# Computed density and volume per atom of crystals that contain copper

This page collects 10 crystals that contain copper together with their density and volume per atom, which we calculated with PBE using the unnamed code. Unlike the other columns, the mean atomic mass comes straight from the formula rather than from the calculations.

```
crystal   structure  mean atomic mass (u)  density (g/cm³)  volume per atom (Å³)
Cu2Au3        Pm-3m                   144             11.3                 21.16
NaCuH2        P-6m2                    22              3.7                  9.95
CuO2          Fd-3m                    32              4.5                 11.72
Cu3O          Im-3m                    52              6.9                 12.41
CsCuS2         C2/c                    65              3.9                 27.64
Cu2H           R-3m                    43              8.0                  8.86
Cu3Te    Cu3Au type                    80              8.5                 15.52
AlCu6        P4/mmm                    58              7.3                 13.33
RbCu3    Cu3Au type                    69              5.6                 20.43
Cs3Cu        I4/mmm                   116              2.9                 65.83
```

Looking at the volume per atom, the values span from 8.86 Å³ for Cu2H to 65.83 Å³ for Cs3Cu. On the whole, the volume per atom follows the mean atomic mass: where the mean atomic mass is higher, the volume per atom tends to be larger too. Cu3Te and CsCuS2 break the pattern: Cu3Te has the higher mean atomic mass of the two (80 u versus 65 u), and still its volume per atom (15.52 Å³) is smaller than that of CsCuS2 (27.64 Å³).